The table below gives ionisation energy and minimum direct gap for 15 films with (11-20) faces, calculated with LAK using VASP. All crystal structures were first relaxed with PBE, and the calculations were then done on those structures.

```
crystal          crystal structure                   film  ionisation energy (eV)  minimum direct gap (eV)
In2BiSb(11-20)                 R3m                  9.5 Å                     4.5                     0.61
K4ZnP2(11-20)                 R-3m                 14.1 Å                     2.9                     0.72
Si(11-20)                      R-3       11.8 Å, H-capped                     4.8                     1.23
Al2BiAs(11-20)                P3m1                 10.7 Å                     4.6                     1.24
GaInSb2(11-20)                P3m1                  9.1 Å                     4.9                     1.27
GaInSbAs(11-20)               P3m1                  8.7 Å                     5.1                     1.36
CdHgS2(11-20)                    –  8 Å, S at the surface                     6.2                     1.58
BP(11-20)                 wurtzite                 11.2 Å                     5.7                     1.93
NaBiTeSe(11-20)                R3m                  4.4 Å                     5.0                     2.19
GaAlP2(11-20)                  R3m                  7.8 Å                     6.0                     2.30
Mg2AsI(11-20)                  R3m                  4.4 Å                     5.4                     2.58
CdZnS2(11-20)                  R3m                  8.0 Å                     6.5                     2.62
AlInP2(11-20)                  R3m                  4.1 Å                     6.1                     2.64
MgZnSe2(11-20)                 R3m                  8.3 Å                     6.4                     2.98
NaYbS2(11-20)                 R-3m                  7.8 Å                     5.5                     3.16
```

Of the crystals listed, NaYbS2(11-20) has the largest minimum direct gap (3.16 eV) and In2BiSb(11-20) the smallest (0.61 eV). As a rule, the minimum direct gap is larger where the ionisation energy is higher. This is a tendency, not a strict law. CdHgS2(11-20) and Mg2AsI(11-20) go against this tendency. CdHgS2(11-20) has the higher ionisation energy of the two (6.2 eV against 5.4 eV), yet its minimum direct gap (1.58 eV) is smaller than that of Mg2AsI(11-20) (2.58 eV). The ionisation energy is almost the same for CdHgS2(11-20) (6.2 eV) and AlInP2(11-20) (6.1 eV), yet the minimum direct gap differs clearly, 1.58 eV against 2.64 eV. The mean minimum direct gap is 1.08 eV among the 3 crystals that contain antimony and 2.10 eV among the others.